We calculated the minimum direct gap and effective hole mass of 6 crystals of three elements. The method was LDA (VWN), and the program was FLEUR. All calculations start from structures that PBE+D3(BJ) had already relaxed. The mean atomic mass in the table comes from the formula alone. No calculation was needed for it.

```
crystal	minimum direct gap (eV)	mean atomic mass (u)	hole mass (mₑ)
LiGaBr4 (Cmmm)	0.9	66.05	1.04
Zr2SeS3 (P3m1)	0.9	59.60	0.29
ZnSnO2 (I4mm)	1.2	54.02	0.49
LiInBr4 (Cmmm)	1.3	73.56	1.13
LiScBr4 (Cmmm)	1.9	61.92	1.24
LiAlBr4 (Cmmm)	2.2	58.92	1.03
```

There is a tendency for effective hole mass and mean atomic mass to move in the same direction. Crystals with a larger effective hole mass mostly show a higher mean atomic mass. The trend does not hold for ZnSnO2 and Zr2SeS3. ZnSnO2 has a larger effective hole mass than Zr2SeS3 (0.49 mₑ and 0.29 mₑ). Its mean atomic mass of 54.02 u is still lower than the 59.60 u of Zr2SeS3. For LiAlBr4 1.03 mₑ, LiGaBr4 1.04 mₑ, LiInBr4 1.13 mₑ, the effective hole mass increases monotonically. The only change along the series is one element descending its group.